For 9 films with (111) faces that contain hydrogen, work function and density of states near the Fermi level were calculated with PBE, using VASP. The results are tabulated below.

```
crystal,crystal structure,film,work function (eV),DOS within 0.2 eV of the Fermi level (states/eV per atom)
Lu5H8I2(111),–,"14 Å, I at the surface",3.45,0.151
LuH2(111),fluorite,11.6 Å,3.01,0.208
Sr2CoH6(111),Fm-3m,12.9 Å,1.25,0.221
Lu5H8Br2(111),–,"14 Å, Br at the surface",3.71,0.149
TiH2(111),–,"10 Å, H at the surface",4.16,0.745
Ti2H3Br(111),–,"10 Å, Br at the surface",3.35,0.480
Ti2H3Cl(111),–,"10 Å, Cl at the surface",3.81,0.504
Lu5H8N2(111),–,"14 Å, N at the surface",6.19,0.613
Ti2H3F(111),–,"10 Å, F at the surface",4.04,0.700
```

Work function ranges from 1.25 eV for Sr2CoH6(111) to 6.19 eV for Lu5H8N2(111). A higher density of states near the Fermi level generally goes with a larger work function, though not in every case. Sr2CoH6(111) and Lu5H8Br2(111) go against this tendency. Sr2CoH6(111) has the higher density of states near the Fermi level (0.221 states/eV per atom against 0.149 states/eV per atom), yet its work function is smaller: 1.25 eV against 3.71 eV.